# Point defects in crystals that contain cadmium compared by change in volume per atom and distance to the site's neighbours

Take 8 point defects in crystals that contain cadmium. Their change in volume per atom and distance to the site's neighbours, as listed below, were obtained from r2SCAN+SOC calculations in the unnamed plane-wave code.

```
crystal     crystal structure                      defect  change in volume (%)  mean distance to neighbours (Å)
CdSnP2                  I-42d  Ag-doped, cell of 32 atoms                  −0.8                           2.4927
CdHgTeS                 P-4m2                      25% Ga                  −0.9                           2.4994
CdS               zinc blende  Lu-doped, cell of 32 atoms                   1.8                           2.5541
CdSnAs2                 P-4m2  Si-doped, cell of 32 atoms                  −0.4                           2.5701
CdSe              zinc blende  Mg-doped, cell of 32 atoms                  −0.6                           2.5807
CdP2                   Pna2_1  Pb-doped, cell of 24 atoms                   3.7                           2.5896
Cd3Hg2SeS4              I-4m2  Sb-doped, cell of 30 atoms                   2.0                           2.6490
ZnCdSn2As4                I-4  In-doped, cell of 40 atoms                   2.0                           2.6537
```

The distance to the site's neighbours and the change in volume per atom tend to move together. A larger distance to the site's neighbours usually comes with a larger change in volume per atom. There can be exceptions. Mg-doped CdSe and Lu-doped CdS break the pattern. The distance to the site's neighbours of Mg-doped CdSe is larger: 2.5807 Å against 2.5541 Å. But its change in volume per atom is smaller: −0.6 % against 1.8 %. Pb-doped CdP2 has the largest change in volume per atom here, 3.7 %. CdHgTeS with 25% Ga has the smallest, −0.9 %.